# Ionisation energy, band gap and surface energy computed for films with (11-20) faces

Below are ionisation energy, band gap and surface energy of 7 films with (11-20) faces. All values were calculated in ABINIT 10.8.3 with PBEsol.

| crystal | crystal structure | film | ionisation energy (eV) | band gap (eV) | surface energy (J/m²) |
|---|---|---|---|---|---|
| CsNbF6(11-20) | R-3 | 8.0 Å | 9.58 | 5.7 | 0.1 |
| GaAlN2(11-20) | P3m1 | 7.9 Å | 5.76 | 2.2 | 2.2 |
| CaPbTe2(11-20) | R-3m | 4.5 Å | 5.05 | 2.1 | 0.4 |
| Ga5As3P2(11-20) | R3m | 3.9 Å | 5.36 | 1.6 | 0.6 |
| Ga3As2P(11-20) | P3m1 | 3.9 Å | 5.33 | 1.6 | 0.6 |
| GeS(11-20) | R3m | 9.4 Å | 4.70 | 0.7 | 0.4 |
| RbTiPBr2(11-20) | P-6m2 | 4.2 Å | 3.52 | 0.6 | 0.2 |

A larger band gap tends to go with a higher ionisation energy, with some exceptions. Compared with Ga5As3P2(11-20), CaPbTe2(11-20) has the larger band gap (2.1 eV against 1.6 eV), yet its ionisation energy of 5.05 eV is lower than the 5.36 eV of Ga5As3P2(11-20). Of all entries, CsNbF6(11-20) has the largest band gap and RbTiPBr2(11-20) the smallest band gap, at 5.7 eV and 0.6 eV.